## Computed values of volume per atom and formation energy for crystals that contain oxygen

In the table that follows, 12 crystals that contain oxygen are listed together with their volume per atom and formation energy, as calculated with SevenNet-0 in SevenNet 0.13.0. No calculation enters the mean atomic mass, which is fixed by the formula of each crystal.

```
crystal	volume per atom (Å³)	formation energy (eV/atom)	mean atomic mass (u)
CaCuSO (Pmmm)	16.042	-1.2036	38
Ba2Sr2RhIrO8 (Amm2)	15.099	-1.9537	62
Y2O3 (R-3c)	14.953	-3.5443	45
Sr2TaSnO6 (P4/mmm)	13.910	-2.5712	57
ScTaGe2O6 (Pmm2)	13.695	-2.2557	47
Ca3SbPO8 (R3m)	13.553	-2.4582	31
TiTaPb2O6 (Fm-3m)	13.180	-2.2430	74
ZrTiGe2O6 (P4/mmm)	13.065	-1.9558	38
MgZnO2 (Pmn2_1)	12.310	-2.0706	30
Hf2CO (P-3m1)	12.286	-1.7519	96
YAlO3 (P6_3/mmc)	12.097	-3.2641	33
La2AlGaO6 (C2/m)	11.655	-3.0239	47
```

Within this set of crystals, the volume per atom shows no evident dependence on the formation energy. Of all entries, the formation energy of CaCuSO is the highest, with −1.2036 eV/atom. The formation energy of Y2O3 is the lowest, with −3.5443 eV/atom.